# Crystals of space group C2: calculated band gaps

We calculated the band gaps of 10 crystals of space group C2 with PBE, using CP2K, and the results are collected in the table. For the structures themselves we relied on a previous relaxation with PBEsol. Unlike the other columns, the mean atomic mass needs no calculation beyond the chemical formula.

| crystal | mean atomic mass (u) | band gap (eV) |
|---|---|---|
| Al3AsP2O12 | 23 | 4.48 |
| YInSi2O7 | 34 | 3.72 |
| NiAuSn6Bi2 | 139 | 0.00 |
| W3Si5Ge | 85 | 0.00 |
| AuPtSn6Bi2 | 152 | 0.00 |
| Fe2TeSO8F2 | 31 | 0.63 |
| LiAgP2Se6 | 65 | 0.56 |
| LiAgP2S6 | 37 | 1.11 |
| HfTiO4 | 48 | 2.50 |
| LiAgP2Te6 | 94 | 0.00 |

The mean atomic mass and the band gap tend to run against each other. Where the mean atomic mass is higher, the band gap is mostly smaller. One exception is HfTiO4 compared with Fe2TeSO8F2. Although the mean atomic mass of HfTiO4 is higher, at 48 u against 31 u, its band gap of 2.50 eV is larger than the 0.63 eV of Fe2TeSO8F2.